For 12 crystals that contain germanium, density of states near the Fermi level and maximum atomic spin moment as calculated with r2SCAN using VASP 6.6.1.

| crystal | DOS within 0.2 eV of the Fermi level (states/eV per atom) | max. spin moment of an atom (μB) |
|---|---|---|
| TiCr2Ge6 (C222) | 0.4 | 2.6 |
| MnAlGe (P4/nmm) | 0.3 | 2.6 |
| FeGe (C2/m) | 0.5 | 2.5 |
| FeGe (P6/mmm) | 0.5 | 2.4 |
| Co2NiGe (Heusler) | 0.7 | 1.4 |
| Sr2OsGeO6 (Fm-3m) | 0.3 | 1.4 |
| V3Ge4Sn (P-43m) | 0.8 | 1.2 |
| CoGe (P2_13) | 0.4 | 1.0 |
| CoRuSiGe (Pmn2_1) | 0.5 | 1.0 |
| RuGe2 (I4/mmm) | 0.7 | 0.7 |
| In2CuGeO6 (P-6m2) | 0.1 | 0.7 |
| Co3RuSi3Ge (R3) | 0.4 | 0.5 |

Maximum atomic spin moment and density of states near the Fermi level show no clear relation in this table. Crystals that contain ruthenium (3 of them) average 0.7 μB in maximum atomic spin moment, against 1.8 μB for the others.